Volume per atom and density for a set of crystals of three elements

The table below gives volume per atom and density for 12 crystals of three elements, calculated with PBEsol using the unnamed code. Unlike the other columns, the mean atomic mass does not come from the calculations but from the formula of each crystal.

```
crystal           volume per atom (Å³)  mean atomic mass (u)  density (g/cm³)
ZnCdO2 (R3m)                    13.781                    52              6.3
LaSi2Ge2 (P-3m1)                21.053                    68              5.4
Al2GaAs3 (Imm2)                 22.788                    58              4.2
Si4GeC (P-1)                    16.682                    33              3.3
NaCdSb (Pnma)                   26.324                    86              5.4
CuPd2Sn3 (R-3c)                 19.331                   105              9.1
K3NbO8 (I-42m)                  14.929                    28              3.1
Al4Ni3Pt (Pm)                   12.636                    60              7.9
MgCuO2 (Amm2)                   10.761                    30              4.6
KCdSb (P4/nmm)                  31.128                    91              4.9
SrZn2Sb2 (P-3m1)                26.375                    92              5.8
Zn4PbS5 (R3m)                   21.481                    63              4.9
```

Across the table, a larger volume per atom tends to go with a higher mean atomic mass. Compare Al2GaAs3 with CuPd2Sn3. Although Al2GaAs3 has the larger volume per atom (22.788 Å³, against 19.331 Å³), its mean atomic mass of 58 u is lower than the 105 u of CuPd2Sn3. The same happens for Si4GeC and Al4Ni3Pt. Although Si4GeC has a larger volume per atom (16.682 Å³, against 12.636 Å³ for Al4Ni3Pt), its mean atomic mass is lower, at 33 u compared with 60 u. Of the crystals listed, KCdSb has the largest volume per atom (31.128 Å³) and MgCuO2 the smallest (10.761 Å³). Of the crystals in the table, 3 contain antimony. Their volume per atom averages 27.942 Å³, while the other crystals average 17.049 Å³.